# Computed refractive index at 589 nm and formation energy of crystals that contain cadmium

This table gives calculated values of the refractive index at 589 nm and formation energy for 12 crystals that contain cadmium. All values come from r2SCAN calculations run in VASP.

```
crystal            structure  refractive index at 589 nm  formation energy (eV/atom)
Mg7CdSi4               P-43m                       5.287                       −0.16
CdSiAs2                I-42d                       4.467                       −0.20
CdCu2SiTe4              Ama2                       3.328                       −0.21
CdGeP2                 P-4m2                       3.318                       −0.08
CdCu2SiTe4              Aem2                       3.292                       −0.21
CdCu2SiSe4             I-42m                       3.269                       −0.48
CsCd4AsN2             P4/mmm                       3.192                        0.24
Zn3Cd2TeS4               R3m                       2.711                       −0.76
CdCu2GeSe4             I-42m                       2.690                       −0.42
ZnCdW2Se8                 P2                       2.317                       −0.25
GaCd2AgO4               Ama2                       1.957                       −1.22
NaCdF3      cubic perovskite                       1.422                       −2.48
```

Of all crystals in the table, Mg7CdSi4 has the highest refractive index at 589 nm (5.287), and NaCdF3 has the lowest refractive index at 589 nm (1.422). On the whole, the refractive index at 589 nm rises with the formation energy: where the formation energy is higher, the refractive index at 589 nm is mostly higher too. CsCd4AsN2 and CdCu2SiTe4 (Ama2) go against this tendency. The formation energy is 0.24 eV/atom for CsCd4AsN2 and −0.21 eV/atom for CdCu2SiTe4 (Ama2), so it is higher for CsCd4AsN2, but the refractive index at 589 nm of CsCd4AsN2 is lower: 3.192 compared with 3.328. A further exception appears when CdGeP2 is compared with CdSiAs2. The formation energy of CdGeP2 is higher, at −0.08 eV/atom versus −0.20 eV/atom, while the refractive index at 589 nm of CdGeP2 is lower, at 3.318 versus 4.467. On average, the refractive index at 589 nm is 3.929 for the 5 crystals that contain silicon. For the remaining crystals it is 2.515.